# Maximum atomic spin moment and density of states near the Fermi level across crystals of space group P6/mmm

The table lists maximum atomic spin moment and density of states near the Fermi level for 14 crystals of space group P6/mmm. All values were calculated with WC in FLEUR MaX-R8.1. The atomic positions and cells were first relaxed with PBEsol.

```
crystal,max. spin moment of an atom (μB),DOS within 0.2 eV of the Fermi level (states/eV per atom)
Mn3Ge2Pb,1.980,0.5
Mn3Ge2Sn,1.953,0.5
GdCu5,6.973,0.6
Mn3CdGe2,2.290,0.7
CdCo,1.423,0.8
LaMn2Ag3,3.452,0.8
YFe5,1.981,0.9
Li3LaMn2,3.317,0.9
FeSn,1.736,0.9
CoSi2,0.000,1.0
YRu3Pb2,0.234,1.1
LaMn2Co3,2.486,1.1
GdNi5,6.911,1.2
GdCo5,6.778,1.6
```

There is no clear link between maximum atomic spin moment and density of states near the Fermi level in these data. Consider the 3 crystals that contain germanium. On average their density of states near the Fermi level is 0.6 states/eV per atom. The remaining crystals average 1.0 states/eV per atom.